# Table of band gaps for crystals of space group R-3m

The band gaps given here for 9 crystals of space group R-3m were calculated, with PBE0 as the method and VASP as the code. The crystal structures were relaxed beforehand with PBEsol, a different method from the one used for these values. No calculation was needed for the mean atomic mass, which is given by the formula.

| crystal | band gap (eV) | mean atomic mass (u) |
|---|---|---|
| CdPb3S4 | 1.6 | 107.78 |
| KIF2 | 4.8 | 51.00 |
| Cu3AgO2 | 2.6 | 55.08 |
| NaBiS2 | 2.8 | 74.02 |
| K5CuSb2 | 2.2 | 62.82 |
| AgBiO2 | 2.5 | 87.21 |
| Mg3ZnO4 | 5.9 | 25.29 |
| LiCoO2 | 5.0 | 24.47 |
| TlBiTe2 | 1.1 | 167.14 |

Mg3ZnO4 has the largest band gap in the table, 5.9 eV, and TlBiTe2 the smallest, 1.1 eV. As a rule, the band gap tends to be smaller where the mean atomic mass is higher. An example that does not fit is NaBiS2, whose mean atomic mass (74.02 u) is higher than that of Cu3AgO2 (55.08 u), although its band gap (2.8 eV) is larger than that of Cu3AgO2 (2.6 eV). Splitting the table helps here: 3 crystals contain bismuth, with a mean band gap of 2.1 eV, while the other crystals average 3.7 eV.